We calculated the band gaps of 9 crystals that contain oxygen with HSE06 in the unnamed plane-wave code and give the results in the table. The crystal structures were relaxed beforehand with PBEsol, a different method from the one used for these values. The column for mean atomic mass is taken from the formula alone.

```
crystal     structure  mean atomic mass (u)  band gap (eV)
BaSrOsO4         I4mm                  68.5           0.00
TaHO3            R-3c                  46.0           3.93
Ce3ZrO8          C2/c                  53.3           3.56
La2MnZnO6         R-3                  49.4           3.35
SrNiTeO          Cmcm                  72.5           0.00
Ba3Sc2O6       I4/mmm                  54.4           3.51
SiGeSnPbO8       Imm2                  46.2           2.21
NaLaHf2O6      P4/mmm                  61.5           5.13
RuO2           rutile                  44.4           0.00
```

In this table the mean atomic mass and the band gap show no clear relation.

A calculation of this type cannot show that a crystal can be made. Several of the crystals here are so far only on paper.